This screening covers 7 point defects in crystals that contain oxygen. For each crystal, the maximum gap near the Fermi level and maximum atomic spin moment were computed at the vdW-DF level using SIESTA. All calculations start from structures that r2SCAN had already relaxed.

```
crystal     crystal structure                                      defect  max. gap near the Fermi level (eV)  max. spin moment of an atom (μB)
Sr2In2O5                 Ima2                   P-doped, cell of 36 atoms                               0.964                              0.63
K3NbO8                  I-42m                   N-doped, cell of 24 atoms                               1.458                              0.68
CdSb2O6                 P-31m                  Sn-doped, cell of 27 atoms                               1.615                              0.10
Na2MoO4                spinel                Mo vacancy, cell of 27 atoms                               1.842                              1.45
MgZnO2                     Pm  Mg vacancy (site 3 of 3), cell of 23 atoms                               2.003                              0.49
CaMoO4                 I4_1/a                                     6.25% N                               2.044                              0.64
Mg14Ge5O24               Pbam  Mg vacancy (site 6 of 6), cell of 85 atoms                               3.540                              0.49
```

Of all crystals listed, the Mg vacancy in Mg14Ge5O24 has the largest maximum gap near the Fermi level (3.540 eV). P-doped Sr2In2O5 has the smallest maximum gap near the Fermi level (0.964 eV). No clear trend links the maximum atomic spin moment to the maximum gap near the Fermi level here. The maximum atomic spin moment of P-doped Sr2In2O5 (0.63 μB) is close to that of CaMoO4 with 6.25% N (0.64 μB). The maximum gap near the Fermi level, however, is 0.964 eV for P-doped Sr2In2O5 and 2.044 eV for CaMoO4 with 6.25% N.